# Point defects in crystals that contain selenium: maximum gap near the Fermi level, change in volume per atom and distance to the site's neighbours

The table lists the maximum gap near the Fermi level, change in volume per atom and distance to the site's neighbours of 9 point defects in crystals that contain selenium. All values were calculated with PBE in VASP 6.6.1.

| crystal | crystal structure | defect | max. gap near the Fermi level (eV) | change in volume (%) | mean distance to neighbours (Å) |
|---|---|---|---|---|---|
| KAlTeSe | Fmmm | Cd-doped, cell of 32 atoms | 2.1 | 0.94 | 2.7843 |
| Be4Se3S | P-43m | Bi-doped, cell of 32 atoms | 1.8 | 3.49 | 2.4557 |
| Zr2SeO3 | Pmm2 | V-doped, cell of 24 atoms | 1.3 | −1.53 | 2.0481 |
| MgCd2Se2S | Imm2 | Br-doped, −1.2% biaxial strain in the (001) plane, cell of 30 atoms | 1.0 | 2.57 | 2.8766 |
| ZnCd2SeS2 | Imm2 | 10% In | 0.7 | 1.35 | 2.5689 |
| CdSe | Cmc2_1 | 25% As, −0.8% biaxial strain in the (11-20) plane | 0.3 | −1.23 | 2.6256 |
| Cd8Te3SeS4 | P3m1 | 12.5% P | 0.3 | −0.31 | 2.5189 |
| PbSe | rock salt | 12.5% Ag | 0.2 | −4.16 | 2.9841 |
| Cd3HgSe2S2 | Pm | Ga-doped, cell of 32 atoms | 0.2 | −0.51 | 2.4028 |

There is no clear trend between the maximum gap near the Fermi level and the distance to the site's neighbours among these crystals. The smallest distance to the site's neighbours belongs to V-doped Zr2SeO3 (2.0481 Å). The largest belongs to PbSe with 12.5% Ag (2.9841 Å).